For this screening we calculated the volume per atom and density of 10 crystals that contain thallium using PET-OMAD-S as implemented in UPET, and the results are collected in the table. Unlike the other columns, the mean atomic mass is taken straight from the formula.

| crystal | mean atomic mass (u) | volume per atom (Å³) | density (g/cm³) |
|---|---|---|---|
| Rb2ScTlCl6 (Fm-3m) | 63.30 | 32.237 | 3.260 |
| KTlCl2 (P-3m1) | 78.59 | 31.057 | 4.202 |
| Tl2SnAs2S6 (P-3) | 79.06 | 24.919 | 5.268 |
| AlTlHgTe4 (I-4) | 134.62 | 33.015 | 6.771 |
| GaInTl2Se4 (I-42m) | 113.65 | 26.273 | 7.183 |
| GaTlTeSe (Fmmm) | 120.17 | 27.594 | 7.231 |
| Y3MgTl2 (P-3m1) | 116.63 | 25.961 | 7.460 |
| Tl3I2Br (P4/mmm) | 157.81 | 33.473 | 7.829 |
| In2Tl (P6/mmm) | 144.67 | 26.840 | 8.951 |
| Tl2BiSb (P4/mmm) | 184.88 | 29.054 | 10.566 |

At the top of the range, the density of Tl2BiSb is highest, at 10.566 g/cm³. At the bottom sits Rb2ScTlCl6, with 3.260 g/cm³. The density and the mean atomic mass follow each other fairly well. A higher density usually means a higher mean atomic mass. Not every crystal fits, though. Y3MgTl2 has a density of 7.460 g/cm³ against 6.771 g/cm³ for AlTlHgTe4, but its mean atomic mass, at 116.63 u, is lower than the 134.62 u of AlTlHgTe4. AlTlHgTe4 falls behind Y3MgTl2 in density because its atoms take up more space, 33.015 Å³ per atom compared with 25.961 Å³. That more than makes up for their greater mass. Not every crystal here is known to be makeable. Calculations of this kind can't settle that, and some exist only on paper.